Shear modulus and elastic constant C44 of crystals that contain hafnium

For 10 crystals that contain hafnium, the table gives the shear modulus and elastic constant C44 as calculated with PET-OMAD-S+D3(BJ) using UPET 0.3.1. Mean atomic masses come from the chemical formulas, not from the calculations.

```
crystal,structure,shear modulus (GPa),C44 (GPa),mean atomic mass (u)
Hf2Si3C5,P3m1,47.66,8.47,50
Hf3Si3N8,P-6,43.25,47.90,52
HfSiC2,P6_3mc,59.11,36.09,58
HfSiC2,R3m,53.41,19.60,58
Hf3Ge3N8,R-3m,125.45,102.81,62
Hf3Ge3N8,P-6,34.55,33.55,62
Hf2SiN4,I-42d,89.81,117.22,63
HfO2,P4_2/nmc,87.18,41.88,70
BaHfS3,P4mm,47.94,34.86,82
HfRhAs,half-Heusler,59.41,73.06,119
```

A higher elastic constant C44 mostly goes with a higher shear modulus. Hf3Si3N8 has a higher elastic constant C44 than HfSiC2 (R3m) (47.90 GPa against 19.60 GPa). Its shear modulus, at 43.25 GPa, is nevertheless lower than the 53.41 GPa of HfSiC2 (R3m). The shear modulus ranges from 34.55 GPa for Hf3Ge3N8 (P-6) to 125.45 GPa for Hf3Ge3N8 (R-3m).